**Minimum direct gaps computed for a set of crystals that contain cadmium**

Below are the minimum direct gaps of 10 crystals that contain cadmium. They were calculated with VASP, using SCAN. Before these calculations, the structures had been relaxed with PBE. The column for mean atomic mass was derived from the chemical formula, not calculated.

<table>
<tr><th>crystal</th><th>structure</th><th>minimum direct gap (eV)</th><th>mean atomic mass (u)</th></tr>
<tr><td>Cd2As2O7</td><td>C2/m</td><td>2.313</td><td>44</td></tr>
<tr><td>Sc2GaInCd2O8</td><td>C2/m</td><td>2.310</td><td>45</td></tr>
<tr><td>In2CdO4</td><td>spinel</td><td>1.349</td><td>58</td></tr>
<tr><td>Cd2P3Cl</td><td>C2/c</td><td>1.876</td><td>59</td></tr>
<tr><td>MgCdSeS</td><td>P3m1</td><td>1.804</td><td>62</td></tr>
<tr><td>MgCd2PbO4</td><td>Amm2</td><td>1.810</td><td>65</td></tr>
<tr><td>CdS</td><td>wurtzite</td><td>1.497</td><td>72</td></tr>
<tr><td>ZnCdTe2</td><td>R3m</td><td>0.907</td><td>108</td></tr>
<tr><td>Cd6Te5Se</td><td>P31m</td><td>0.806</td><td>116</td></tr>
<tr><td>CdTe</td><td>zinc blende</td><td>0.885</td><td>120</td></tr>
</table>

Of all entries, the minimum direct gap of Cd2As2O7 was largest (2.313 eV), and that of Cd6Te5Se was smallest (0.806 eV). Crystals with a higher mean atomic mass mostly had a smaller minimum direct gap.

One exception was MgCd2PbO4: its mean atomic mass was higher than that of In2CdO4 (65 u against 58 u), yet its minimum direct gap was larger (1.810 eV against 1.349 eV). The 3 crystals that contain tellurium had a mean minimum direct gap of 0.866 eV, the others one of 1.851 eV.